### The bulk moduli of crystals of space group P3m1

None of the numbers in this table were measured. They are the bulk moduli of 8 crystals of space group P3m1, computed with rev-vdW-DF2 in Quantum ESPRESSO 7.5. Unlike the other columns, the mean atomic mass requires no calculation of the crystal. The formula alone fixes it.

| crystal | bulk modulus (GPa) | mean atomic mass (u) |
|---|---|---|
| AlBCO | 99 | 16.45 |
| ZnGeSe | 55 | 72.33 |
| AlSiPS | 37 | 29.53 |
| CdGeSe | 36 | 88.00 |
| SnSeS | 34 | 76.58 |
| AlSnPS | 32 | 52.18 |
| HgGeSe | 20 | 117.40 |
| SnIBr | 16 | 108.50 |

The bulk modulus ranges from 16 GPa for SnIBr up to 99 GPa for AlBCO. Crystals with a higher bulk modulus tend to have a lower mean atomic mass. Compare CdGeSe and AlSnPS: the bulk modulus is higher for CdGeSe (36 GPa, against 32 GPa), while the mean atomic mass is higher (88.00 u, against 52.18 u).